We calculated the Debye temperature and density of states at the Fermi level of 7 crystals of three elements. The method was PBEsol, and the runs were done in VASP 6.6.1.

```
crystal	structure	elastic Debye temperature (K)	DOS at the Fermi level (states/eV per atom)
In2SbP	R3m	226.67	0.04
Na2AgN	P4/mmm	279.55	0.27
Ga3As2N	P3m1	330.28	0.12
RuWO5	Amm2	525.48	0.24
Sc3InN	Pm-3m	532.19	0.46
Sc3GaN	Pm-3m	593.86	0.42
TiTaC2	R-3m	703.71	0.30
```

In the table, Sc3InN has the highest density of states at the Fermi level. That value is 0.46 states/eV per atom. At the other end sits In2SbP, with 0.04 states/eV per atom. Now compare the density of states at the Fermi level with the Debye temperature. Crystals whose density of states at the Fermi level is higher mostly have a higher Debye temperature too. This is a tendency, not a strict rule. Sc3InN and TiTaC2 break the pattern. The density of states at the Fermi level of Sc3InN is higher: 0.46 states/eV per atom against 0.30 states/eV per atom. But its Debye temperature is lower: 532.19 K against 703.71 K.